This entry collects mean nearest-neighbour distance, density and effective hole mass of 12 crystals of space group R-3m. We calculated everything with PBEsol, using GPAW 26.7.0. The mean atomic mass doesn't depend on the calculations at all. It follows from the formula.

```json
[
  {"crystal": "NaSbTe2", "mean nearest-neighbour distance (Å)": 3.0952, "mean atomic mass (u)": 99.99, "density (g/cm³)": 5.40, "hole mass (mₑ)": 0.5},
  {"crystal": "Na5CuSb2", "mean nearest-neighbour distance (Å)": 2.9065, "mean atomic mass (u)": 52.75, "density (g/cm³)": 3.36, "hole mass (mₑ)": 0.4},
  {"crystal": "LiBiSe2", "mean nearest-neighbour distance (Å)": 2.8326, "mean atomic mass (u)": 93.47, "density (g/cm³)": 6.61, "hole mass (mₑ)": 0.8},
  {"crystal": "Cs2LiScCl6", "mean nearest-neighbour distance (Å)": 2.7045, "mean atomic mass (u)": 53.04, "density (g/cm³)": 3.30, "hole mass (mₑ)": 1.6},
  {"crystal": "ScAgS2", "mean nearest-neighbour distance (Å)": 2.6150, "mean atomic mass (u)": 54.24, "density (g/cm³)": 4.85, "hole mass (mₑ)": 0.3},
  {"crystal": "LiAgCl2", "mean nearest-neighbour distance (Å)": 2.6107, "mean atomic mass (u)": 46.43, "density (g/cm³)": 4.17, "hole mass (mₑ)": 1.0},
  {"crystal": "HfSn3S8", "mean nearest-neighbour distance (Å)": 2.5587, "mean atomic mass (u)": 65.92, "density (g/cm³)": 4.77, "hole mass (mₑ)": 0.9},
  {"crystal": "CsPt2S3", "mean nearest-neighbour distance (Å)": 2.5383, "mean atomic mass (u)": 103.21, "density (g/cm³)": 6.78, "hole mass (mₑ)": 1.3},
  {"crystal": "NaCrS2", "mean nearest-neighbour distance (Å)": 2.5061, "mean atomic mass (u)": 34.78, "density (g/cm³)": 3.32, "hole mass (mₑ)": 2.0},
  {"crystal": "ZrGeO4", "mean nearest-neighbour distance (Å)": 2.1109, "mean atomic mass (u)": 37.98, "density (g/cm³)": 6.33, "hole mass (mₑ)": 1.0},
  {"crystal": "Ca3Ta4SnO14", "mean nearest-neighbour distance (Å)": 2.0560, "mean atomic mass (u)": 53.94, "density (g/cm³)": 6.87, "hole mass (mₑ)": 2.5},
  {"crystal": "MgCN2", "mean nearest-neighbour distance (Å)": 1.4712, "mean atomic mass (u)": 16.08, "density (g/cm³)": 2.46, "hole mass (mₑ)": 1.2}
]
```

Roughly speaking, effective hole mass runs against mean nearest-neighbour distance: a larger mean nearest-neighbour distance mostly goes with a smaller effective hole mass. Cs2LiScCl6 and ZrGeO4 don't fit this. The mean nearest-neighbour distance of Cs2LiScCl6 is larger (2.7045 Å vs. 2.1109 Å), but its effective hole mass of 1.6 mₑ is larger than the 1.0 mₑ of ZrGeO4. Of all crystals in the table, Ca3Ta4SnO14 has the largest effective hole mass (2.5 mₑ) and ScAgS2 the smallest effective hole mass (0.3 mₑ).